### Volume per atom and elastic constant C11 of crystals that contain scandium

Here we look at 6 crystals that contain scandium. For each one, the volume per atom and elastic constant C11 were computed with LDA, using VASP, and the results are collected in the table.

```
crystal,structure,volume per atom (Å³),C11 (GPa)
MgSc,CsCl type,21.71,70.38
Sc3AlSi,Pm-3m,23.23,188.62
ScGe,rock salt,19.63,209.16
Sc2SeO2,I4/mmm,14.04,254.79
YSc2GaN4,P4/mmm,11.47,372.74
Sc2AlN3,P-3m1,10.00,474.58
```

Sort the rows by volume per atom and the elastic constant C11 mostly drops as you go, so a larger volume per atom usually means a lower elastic constant C11. Not every pair follows this rule. Sc3AlSi has a larger volume per atom than MgSc (23.23 Å³ against 21.71 Å³), yet its elastic constant C11 is higher: 188.62 GPa against 70.38 GPa. Of all the crystals listed, Sc3AlSi has the largest volume per atom and Sc2AlN3 the smallest volume per atom, with 23.23 Å³ and 10.00 Å³.

It is common for LDA to give slightly smaller volumes than measured. The densities are then slightly too high.